Table of mean nearest-neighbour distance and minimum direct gap for crystals of space group I-4m2

Each of the 18 crystals of space group I-4m2 in the table was calculated with r2SCAN in GPAW, and the rows give the resulting mean nearest-neighbour distance and minimum direct gap. The calculations describe each crystal as given, but they do not tell whether all of them can be made. Some of them exist only on paper.

```
crystal,mean nearest-neighbour distance (Å),minimum direct gap (eV)
YNbSi2O8,1.72,3.208
Zn3Se2S,2.39,2.104
TiGeO4,1.90,3.060
Al2InAsP2,2.43,2.139
LaNbSi2O8,1.75,2.767
AlB2PN2,1.77,1.582
ScTaO4,1.99,3.522
ZrHfO4,2.07,4.877
Cd3Te2Se,2.75,1.008
AlGa2As3,2.46,1.387
SiGe4Sn,2.48,0.199
TiBN2Cl,1.75,1.636
Zn3SeS2,2.35,2.362
Al2GaAs2P,2.42,1.838
HfTiO4,1.99,2.923
Sc2GeTe4,2.90,0.508
AlGa2P3,2.37,2.120
ScNbSi2O8,1.70,3.547
```

The mean nearest-neighbour distance spans from 1.70 Å for ScNbSi2O8 to 2.90 Å for Sc2GeTe4. Crystals with a larger mean nearest-neighbour distance tend to have a smaller minimum direct gap.

ZrHfO4 and LaNbSi2O8 go against this tendency: ZrHfO4 has the larger mean nearest-neighbour distance (2.07 Å against 1.75 Å), yet its minimum direct gap is larger, 4.877 eV against 2.767 eV. Moving one element down its group gives the series ScNbSi2O8 1.70 Å, YNbSi2O8 1.72 Å, LaNbSi2O8 1.75 Å, and the mean nearest-neighbour distance rises throughout.